Films that contain phosphorus, computed ionisation energy, electron affinity and minimum direct gap

This table covers 10 films that contain phosphorus. The columns give ionisation energy, electron affinity and minimum direct gap, calculated with HSE06@PBE in GPAW 26.7.0. These calculations start from structures relaxed with another method, LDA.

| crystal | crystal structure | film | ionisation energy (eV) | electron affinity (eV) | minimum direct gap (eV) |
|---|---|---|---|---|---|
| AlP(10-10) | wurtzite | 13.3 Å | 6.141 | 3.7 | 2.709 |
| AlGa2P3(11-20) | P3m1 | 3.8 Å | 6.186 | 3.5 | 2.923 |
| BP(110) | – | 8 Å, P at the surface | 6.083 | 4.8 | 1.928 |
| GaAlP2(100) | P-4m2 | 13.4 Å | 5.960 | 4.3 | 2.130 |
| Al2GaP3(11-20) | P3m1 | 9.6 Å | 6.061 | 4.4 | 1.891 |
| GaP(10-10) | wurtzite | 13.2 Å | 5.596 | 3.6 | 2.206 |
| AlIn2As2P(010) | Cm | 4.1 Å | 5.758 | 3.4 | 2.479 |
| Al3As2P(100) | I-4m2 | 3.9 Å | 6.164 | 3.5 | 2.948 |
| B2PN(11-20) | R3m | 8.6 Å | 5.171 | 4.1 | 1.828 |
| InP(10-10) | wurtzite | 3.6 Å | 5.665 | 3.1 | 2.530 |

Al3As2P(100) has the largest minimum direct gap in the table, 2.948 eV. The smallest minimum direct gap belongs to B2PN(11-20), with 1.828 eV. Crystals with a larger minimum direct gap mostly have a smaller electron affinity. Al3As2P(100) does not follow this. Its minimum direct gap is larger than that of InP(10-10), 2.948 eV against 2.530 eV. Yet its electron affinity is larger: 3.5 eV against 3.1 eV.